Crystals that contain oxygen: formation energy, volume per atom and maximum atomic spin moment

The table below lists the formation energy, volume per atom and maximum atomic spin moment of 7 crystals that contain oxygen, all calculated with PBE+U in VASP 6.6.1.

| crystal | formation energy (eV/atom) | volume per atom (Å³) | max. spin moment of an atom (μB) |
|---|---|---|---|
| Co3AsO7 (R3m) | -1.35 | 11.9 | 2.98 |
| Na4Co2O5 (P2_1/c) | -1.57 | 13.4 | 2.86 |
| Li3Ni3TeO8 (R-3m) | -1.66 | 10.2 | 1.68 |
| CsFeSnO4 (Imm2) | -1.83 | 21.6 | 4.19 |
| Sr3CoNiO6 (R-3c) | -2.30 | 13.1 | 1.77 |
| Cs2V2OF10 (P2/c) | -2.99 | 20.2 | 0.00 |
| Sr2VOF6 (Cc) | -3.68 | 14.0 | 1.03 |

At the top end of the formation energy range sits Co3AsO7 with -1.35 eV/atom, and at the bottom end sits Sr2VOF6 with -3.68 eV/atom. In most cases, the crystals with a larger maximum atomic spin moment also show a higher formation energy. Exceptions exist. Take CsFeSnO4: its maximum atomic spin moment, 4.19 μB, is larger than that of Na4Co2O5, 2.86 μB. Yet its formation energy, -1.83 eV/atom, is lower than that of Na4Co2O5, -1.57 eV/atom. Of the crystals listed, 3 contain cobalt. Their mean formation energy is -1.74 eV/atom, while the others have a mean of -2.54 eV/atom.